# Point defects in crystals that contain phosphorus: substitution energy, change in volume per atom and distance to the site's neighbours

Table below has 10 point defects in crystals that contain phosphorus. Columns: substitution energy, change in volume per atom and distance to the site's neighbours. All values calculated with PET-OMat-S in UPET.

| crystal | crystal structure | defect | substitution energy (eV) | change in volume (%) | mean distance to neighbours (Å) |
|---|---|---|---|---|---|
| Al3AsP2 | P3m1 | Sb-doped, cell of 24 atoms | 1.1 | 2.2 | 2.59 |
| Ga2InAsP2 | P3m1 | Ge-doped, cell of 24 atoms | 1.0 | 1.1 | 2.50 |
| LiP5 | Pna2_1 | Si-doped, cell of 24 atoms | 1.3 | 0.0 | 2.30 |
| GaIn2P3 | I-4m2 | Ge-doped, −1% biaxial strain in the (001) plane, cell of 30 atoms | 1.0 | 0.2 | 2.39 |
| In2SbP | P3m1 | Ge-doped, cell of 36 atoms | 0.6 | −1.3 | 2.64 |
| Cu3PSe4 | Pmn2_1 | Pd-doped, cell of 32 atoms | 0.4 | 0.7 | 2.51 |
| MgPd5P | P4/mmm | Cu-doped, cell of 28 atoms | 1.9 | −0.9 | 2.79 |
| MoP2 | Cmc2_1 | Br-doped, cell of 36 atoms | 2.2 | 1.5 | 2.47 |
| CoP | Pnma | Cu-doped, cell of 32 atoms | 1.9 | 1.2 | 2.49 |
| CdSiP2 | I-42d | Ni-doped, cell of 32 atoms | 1.6 | −0.4 | 2.20 |

Change in volume per atom runs from −1.3 % for Ge-doped In2SbP up to 2.2 % for Sb-doped Al3AsP2. No clear link between change in volume per atom and substitution energy in this table. The defect energies use the pure elements as the source and sink of atoms. All defects are neutral.